Calculated band gap on the k-point mesh, formation energy and maximum atomic spin moment of crystals of space group P4_2/mnm

Calculations with PBE+U, performed in VASP, provide the band gap on the k-point mesh, formation energy and maximum atomic spin moment of the 10 crystals of space group P4_2/mnm shown below. A gap below 0.1 eV counts as zero.

\begin{tabular}{lrrr}
\hline
crystal & gap on the k-point mesh (eV) & formation energy (eV/atom) & max. spin moment of an atom (μB) \\
\hline
EuRu4P2 & 0.00 & -0.53 & 6.6 \\
Li2MnAgO3 & 0.00 & -1.60 & 3.7 \\
Cr2OsO6 & 0.00 & -1.95 & 2.9 \\
Cr2SbO6 & 0.00 & -2.08 & 2.7 \\
Cs2Zn4Co2O7 & 0.94 & -1.51 & 2.6 \\
Ta2VO6 & 0.99 & -3.13 & 2.6 \\
Na2LiCoO3 & 1.61 & -1.63 & 1.9 \\
NaLi2VO3 & 1.19 & -2.02 & 1.8 \\
Rb2K4Ni2O5 & 1.98 & -1.28 & 1.6 \\
K2NaVO3 & 1.93 & -1.80 & 0.0 \\
\hline
\end{tabular}

No clear relation between the formation energy and the maximum atomic spin moment is apparent in this table.